### Crystals of space group Pmn2_1 that contain tellurium, calculated band gap, formation energy, density and lattice parameter a

Calculated values (rev-vdW-DF2, VASP) of the band gap, formation energy, density and lattice parameter a are tabulated for 15 crystals of space group Pmn2_1 that contain tellurium.

| crystal | band gap (eV) | formation energy (eV/atom) | density (g/cm³) | a (Å) |
|---|---|---|---|---|
| MgSnTeS | 0.688 | -0.8194 | 4.676 | 4.231 |
| TaCrTe4 | 0.000 | -0.2238 | 7.726 | 3.707 |
| HgZnTe2 | 0.850 | -0.0958 | 5.980 | 4.334 |
| ZnSnTe2 | 0.299 | -0.1962 | 5.550 | 4.341 |
| Sn2TeSe | 0.286 | -0.3662 | 6.192 | 4.333 |
| Pb2TeSe | 0.475 | -0.4629 | 8.015 | 4.489 |
| Re2TeS3 | 0.000 | -0.2366 | 8.433 | 3.288 |
| SnPbTe2 | 0.387 | -0.3498 | 7.186 | 4.551 |
| ReWTe2S2 | 0.000 | -0.3228 | 8.819 | 3.275 |
| GeSnTe2 | 0.000 | -0.1620 | 6.186 | 4.315 |
| CdSnTeS | 0.000 | -0.3220 | 5.280 | 4.279 |
| ReMoTe2S2 | 0.000 | -0.3910 | 7.734 | 3.261 |
| Ge2TeSe | 0.239 | -0.1384 | 5.593 | 4.070 |
| CdSnTeSe | 0.184 | -0.3704 | 6.078 | 4.455 |
| MoTeO6 | 0.000 | -1.3605 | 5.440 | 3.779 |

With only one element changing down its group, the band gap increases throughout: Ge2TeSe 0.239 eV, Sn2TeSe 0.286 eV, Pb2TeSe 0.475 eV. Crystals with a larger lattice parameter a mostly have a larger band gap as well. Against the tendency, the band gap of CdSnTeSe is smaller than that of MgSnTeS (0.184 eV against 0.688 eV), although CdSnTeSe has the larger lattice parameter a (4.455 Å against 4.231 Å). Mean band gap: 0.000 eV for the 3 crystals that contain rhenium, 0.284 eV for all others.

It is not shown by these calculations that all of the crystals can be made. Some exist only on paper.